**Crystals with the antifluorite structure: maximum zone-centre phonon frequency without LO shift, formation energy, minimum optical phonon frequency and lattice parameter a**

This entry collects 11 crystals with the antifluorite structure. For each one, the maximum zone-centre phonon frequency without LO shift, formation energy, minimum optical phonon frequency and lattice parameter a were calculated with MACE-MPA-0, and the runs were done in MACE.

```
crystal  max. phonon at Γ, no LO shift (cm⁻¹)  formation energy (eV/atom)  min. optical phonon at Γ (cm⁻¹)  a (Å)
V2Co                                    161.6                        0.34                            146.7  5.539
Mg2Pb                                   187.8                       -0.05                            158.9  6.914
Co2P                                    393.2                       -0.56                            281.5  5.145
Al2Pt                                   282.7                       -0.90                            223.8  5.933
Mg2Pt                                   249.9                       -0.63                            183.4  6.256
Ir2N                                    164.7                        1.34                           -431.3  5.240
Zn2Ge                                   157.1                        0.06                            118.2  6.035
Mg2Sn                                   199.2                       -0.19                            190.2  6.774
Li2O                                    445.2                       -1.91                            347.7  4.663
Ag2O                                    115.0                        0.03                             52.5  5.760
Hg2Sn                                    59.1                        0.07                             51.3  7.086
```

The minimum optical phonon frequency spans a range from -431.3 cm⁻¹ for Ir2N up to 347.7 cm⁻¹ for Li2O, which mark the lowest and highest values in the set. Looking down the table, you will see that a higher minimum optical phonon frequency mostly comes with a higher maximum zone-centre phonon frequency without LO shift, although not in every case. A case that breaks the pattern is Ir2N. Its maximum zone-centre phonon frequency without LO shift of 164.7 cm⁻¹ is higher than the 157.1 cm⁻¹ of Zn2Ge, and yet its minimum optical phonon frequency, at -431.3 cm⁻¹, is lower than the 118.2 cm⁻¹ of Zn2Ge. V2Co and Ir2N have nearly the same maximum zone-centre phonon frequency without LO shift (161.6 cm⁻¹ and 164.7 cm⁻¹), but their minimum optical phonon frequencies differ clearly: 146.7 cm⁻¹ against -431.3 cm⁻¹. The phonon frequencies below follow the usual convention, with imaginary values printed as negative numbers. Their presence means this form of the structure is not stable.